Computed band gaps of crystals that contain oxygen

In this experiment 9 crystals that contain oxygen were calculated with PW91 in SIESTA 5.4.2, and their band gaps are set out below. Structural relaxation preceded these calculations and was done with PBEsol. Mean atomic masses were obtained from the formulae rather than computed.

```
crystal,structure,mean atomic mass (u),band gap (eV)
Ba2La2MnO6,I4/mmm,64,0.000
Y2Mn2S3O3,P-4m2,43,0.000
MgCdCuO3,P3m1,41,0.000
Co3O4,Fd-3m,34,0.244
Sr2ZrTiO6,P4/mmm,41,1.833
Ta2O5,Pmmn,63,2.085
SiGeO4,P2_1/c,27,2.718
HfSO,P2_13,76,2.795
La2GaInO6,R3,56,3.301
```

As far as this table goes, the mean atomic mass does not follow the band gap in any clear way.